### Band gaps across crystals of three elements

Here we turn to 10 crystals of three elements. Their band gaps, as calculated with HSE06@PBE in GPAW 26.7.0, are listed in the table that follows. The geometries entering these calculations come from a prior relaxation with PBEsol. Unlike the other columns, the mean atomic mass is not calculated but simply read off from the formula.

| crystal | band gap (eV) | mean atomic mass (u) |
|---|---|---|
| BaIn2P2 (P6_3/mmc) | 0.74 | 85.78 |
| In2PBr (Pmn2_1) | 1.43 | 85.13 |
| Ba2CaAs2 (Cmc2_1) | 1.56 | 92.92 |
| LiAg5I6 (P31m) | 2.82 | 108.97 |
| CaTeO4 (I4_1/a) | 3.87 | 38.61 |
| SnSiO4 (Pmn2_1) | 3.89 | 35.13 |
| AgNbO3 (R-3) | 4.14 | 49.75 |
| LaAgF4 (R-3m) | 4.42 | 53.80 |
| PbSO3 (P2_1/m) | 4.43 | 57.45 |
| NaBH4 (F-43m) | 7.67 | 6.31 |

- The band gap is largest for NaBH4, where it reaches 7.67 eV, and smallest for BaIn2P2, where it comes to 0.74 eV.
- In most cases, a crystal with a higher mean atomic mass has a smaller band gap, though this should be read as a tendency rather than a strict rule.
- The tendency does not hold for PbSO3 and CaTeO4. With a higher mean atomic mass (57.45 u against 38.61 u), PbSO3 still has a larger band gap (4.43 eV against 3.87 eV).
- The crystals LiAg5I6 and BaIn2P2 also go against the tendency. With 108.97 u against 85.78 u, LiAg5I6 has the higher mean atomic mass of the two, but its band gap (2.82 eV) is larger than the 0.74 eV of BaIn2P2.